### Memo on volume per atom, formation energy and density of crystals of space group P4/mmm that contain chlorine

The table below lists the volume per atom, formation energy and density of 9 crystals of space group P4/mmm that contain chlorine, which I calculated with PET-MAD-S 1.6 in UPET. Mean atomic mass is fixed by the formula, so it is not a result of these calculations.

| crystal | volume per atom (Å³) | formation energy (eV/atom) | density (g/cm³) | mean atomic mass (u) |
|---|---|---|---|---|
| CaMgCl4 | 23.1 | -2.2477 | 2.472 | 34.4 |
| BaSrLi2Cl6 | 22.3 | -2.4763 | 3.363 | 45.2 |
| K2PdCl4 | 29.1 | -1.6367 | 2.661 | 46.6 |
| KBr2Cl | 39.7 | -1.1981 | 2.452 | 58.6 |
| Rb2CdPbCl6 | 32.4 | -1.7209 | 3.609 | 70.3 |
| Cs2SnPbCl6 | 35.5 | -1.7185 | 3.758 | 80.4 |
| CsGeI2Cl | 37.6 | -1.2034 | 4.375 | 99.0 |
| Tl2BrCl | 30.2 | -1.1401 | 7.198 | 131.0 |
| Pb2SbCl | 31.8 | -0.4015 | 7.456 | 142.9 |

In general, a higher mean atomic mass goes with a higher density in this set, with some exceptions. One exception is KBr2Cl: its mean atomic mass is higher than that of BaSrLi2Cl6 (58.6 u against 45.2 u), yet its density is lower (2.452 g/cm³ against 3.363 g/cm³). KBr2Cl is the less dense of the two even though its atoms are heavier. The reason is its volume per atom, which is 39.7 Å³ for KBr2Cl and 22.3 Å³ for BaSrLi2Cl6.

Some of these crystals exist only on paper, and calculations like these do not show which of them can be made.